Computed band gap and mean nearest-neighbour distance: single layers

For 6 single layers, band gap and mean nearest-neighbour distance were calculated with PBE in the unnamed plane-wave code and are tabulated below.

\begin{tabular}{lrr}
\hline
crystal & band gap (eV) & mean nearest-neighbour distance (Å) \\
\hline
NiCl2 & 1.20 & 2.403 \\
TiPtTeS3 & 0.00 & 2.416 \\
AgBiP2Te6 & 0.69 & 2.554 \\
Mo4Te3Se4S & 0.00 & 2.586 \\
Ni2CuI6 & 0.00 & 2.697 \\
HfSn2Te5Se & 0.00 & 2.860 \\
\hline
\end{tabular}

Crystals whose mean nearest-neighbour distance is larger tend to have a smaller band gap. One case against the tendency is AgBiP2Te6 versus TiPtTeS3: mean nearest-neighbour distance 2.554 Å against 2.416 Å, but band gap 0.69 eV against 0.00 eV, so the band gap of AgBiP2Te6 is larger. With 2.860 Å, HfSn2Te5Se tops the table in mean nearest-neighbour distance. At the bottom is NiCl2, with 2.403 Å.